A table of crystals that contain cadmium and their degree of spin polarisation near the Fermi level, maximum atomic spin moment and Fermi velocity

CP2K was used to compute the degree of spin polarisation near the Fermi level, maximum atomic spin moment and Fermi velocity of 6 crystals that contain cadmium with PBEsol. The table collects the results. One column needs no calculation. The mean atomic mass comes straight from the formula.

| crystal | degree of spin polarisation (%) | max. spin moment of an atom (μB) | mean Fermi velocity (×10⁵ m/s) | mean atomic mass (u) |
|---|---|---|---|---|
| CdCoIrSi (P4mm) | 9 | 0.4 | 4.59 | 97.91 |
| MnCdCoSi (P4mm) | 2 | 2.8 | 4.25 | 63.59 |
| CrCdTe2 (R3m) | 100 | 4.3 | 3.51 | 104.90 |
| CdFeNiPb (P4mm) | 56 | 2.8 | 2.98 | 108.54 |
| CdFePtPb (P4mm) | 66 | 2.9 | 2.83 | 142.63 |
| CdFeIrPb (P4mm) | 46 | 2.8 | 2.51 | 141.92 |

At the top for maximum atomic spin moment stands CrCdTe2, with 4.3 μB. At the bottom stands CdCoIrSi, with 0.4 μB. As a rule, the degree of spin polarisation near the Fermi level goes up with the maximum atomic spin moment. It is a tendency, not a law. Not every crystal fits. MnCdCoSi has a larger maximum atomic spin moment than CdCoIrSi, 2.8 μB against 0.4 μB. Yet its degree of spin polarisation near the Fermi level is lower, 2 % against 9 %.